Here are formation energy and density of states near the Fermi level for 10 crystals that contain lanthanum. None of these are measured. They were calculated with WC in Quantum ESPRESSO 7.5. Mean atomic mass comes from the formula alone. No calculation is needed.

| crystal | formation energy (eV/atom) | mean atomic mass (u) | DOS within 0.2 eV of the Fermi level (states/eV per atom) |
|---|---|---|---|
| LaCuO3 (cubic perovskite) | -2.07 | 50 | 0.223 |
| LaTi2BiO6 (R32) | -2.72 | 54 | 0.410 |
| LaNiC2 (Amm2) | -0.31 | 55 | 0.525 |
| LaRu2BiO6 (R32) | -1.58 | 65 | 0.616 |
| La3ScO (Pm-3m) | -1.17 | 96 | 0.890 |
| La3GaO (Pm-3m) | -1.43 | 100 | 0.629 |
| LaSe (rock salt) | -2.02 | 109 | 0.573 |
| La3InO (Pm-3m) | -1.48 | 110 | 0.640 |
| LaAg2 (P6/mmm) | -0.28 | 118 | 0.897 |
| LaAu2 (P6/mmm) | -0.78 | 178 | 0.799 |

LaAg2 has the highest density of states near the Fermi level, at 0.897 states/eV per atom. LaCuO3 has the lowest, at 0.223 states/eV per atom. There is a tendency here. A higher mean atomic mass mostly means a higher density of states near the Fermi level. LaSe and La3ScO are one exception. The mean atomic mass of LaSe is higher (109 u against 96 u). But its density of states near the Fermi level is lower (0.573 states/eV per atom against 0.890 states/eV per atom).